Calculations with PBE in VASP supply the elastic constant C44, longitudinal speed of sound, minimum optical phonon frequency and static permittivity of 9 crystals that contain phosphorus, which the following table sets side by side.

| crystal | C44 (GPa) | longitudinal speed of sound (km/s) | min. optical phonon at Γ (cm⁻¹) | static relative permittivity |
|---|---|---|---|---|
| Li2NbPO6 (R3) | 18.0 | 6.1 | 177.1 | 16.66 |
| Li2TaPO6 (R-3) | 151.0 | 7.7 | 112.5 | 49.83 |
| Al4AsP3 (P-4m2) | 58.1 | 7.2 | 96.3 | 10.71 |
| Al3As2P (I-4m2) | 54.0 | 6.3 | 92.2 | 11.20 |
| Al3Ga2InP6 (P31m) | 36.4 | 6.4 | 83.8 | 11.74 |
| AlGa2P3 (P3m1) | 44.1 | 6.5 | 72.1 | 12.06 |
| Al3As2P (P3m1) | 37.2 | 6.3 | 68.4 | 11.17 |
| HfZnP2 (R3m) | 7.4 | 3.9 | 46.4 | 15.88 |
| Al7As5P2 (R3m) | 36.9 | 6.2 | 42.2 | 11.22 |

Between HfZnP2, at 3.9 km/s, and Li2TaPO6, at 7.7 km/s, lie the longitudinal speeds of sound of all the other crystals. Where the elastic constant C44 is higher, the longitudinal speed of sound tends to be higher too. Compare Al3As2P (I-4m2) with Al3Ga2InP6. The elastic constant C44 is higher for Al3As2P (I-4m2), 54.0 GPa against 36.4 GPa, and still the longitudinal speed of sound of Al3As2P (I-4m2) is lower: 6.3 km/s against 6.4 km/s.